## Table of minimum direct gap and electron affinity: films that contain lithium

This entry records minimum direct gap and electron affinity for 10 films that contain lithium. None of the values are measured: each comes from an HSE06@PBE calculation in GPAW 26.7.0. The crystal structures had been relaxed beforehand with PBE.

```
crystal           crystal structure    film  minimum direct gap (eV)  electron affinity (eV)
LiAgF2(110)                   I-42d   9.2 Å                      3.6                    4.19
LiP5(100)                    Pna2_1  10.5 Å                      1.4                    3.57
LiBeP(100)                   P4/nmm   5.4 Å                      1.6                    3.41
LiMgP(10-10)                  P-62m  22.7 Å                      1.4                    3.23
NaLiAl2S4(11-20)               P3m1   9.6 Å                      3.4                    3.15
Li3P(11-20)                P6_3/mmc   6.3 Å                      1.6                    2.90
LiI(110)                  rock salt  10.6 Å                      4.5                    1.94
LiO(11-20)                 P6_3/mmc   7.9 Å                      4.0                    1.90
Li2SO4(001)                  P2_1/c   8.0 Å                      7.4                    0.93
NaLiC2(100)                    Imm2   8.1 Å                      4.8                    0.76
```

There is a general tendency in the table for a larger electron affinity to go with a smaller minimum direct gap, although it does not hold for every pair. LiAgF2(110) goes against this: its electron affinity is larger than that of LiMgP(10-10) (4.19 eV against 3.23 eV), yet its minimum direct gap is larger (3.6 eV against 1.4 eV). The 4 crystals that contain phosphorus have a mean electron affinity of 3.28 eV, against 2.15 eV for the others.